Maximum atomic spin moment, degree of spin polarisation near the Fermi level and density of states near the Fermi level of crystals of the WC type

This table holds calculated maximum atomic spin moment, degree of spin polarisation near the Fermi level and density of states near the Fermi level for 7 crystals of the WC type. The method was LDA, and the program was VASP. Relaxation of the structures was done earlier, with PBEsol.

| crystal | max. spin moment of an atom (μB) | degree of spin polarisation (%) | DOS within 0.2 eV of the Fermi level (states/eV per atom) |
|---|---|---|---|
| CoRh | 1.67 | 11 | 1.5 |
| FeNi | 2.18 | 28 | 1.1 |
| CoPd | 1.83 | 74 | 1.1 |
| CoPt | 1.81 | 63 | 1.0 |
| CoAg | 1.60 | 76 | 1.4 |
| TiAu | 0.24 | 2 | 1.5 |
| CoCu | 1.47 | 68 | 1.2 |

As a rule, though not in every case, the crystals with a higher density of states near the Fermi level have a smaller maximum atomic spin moment. CoRh and CoCu go against this tendency. The density of states near the Fermi level of CoRh is 1.5 states/eV per atom and that of CoCu is 1.2 states/eV per atom, but the maximum atomic spin moment of CoRh, 1.67 μB, is larger than that of CoCu, 1.47 μB.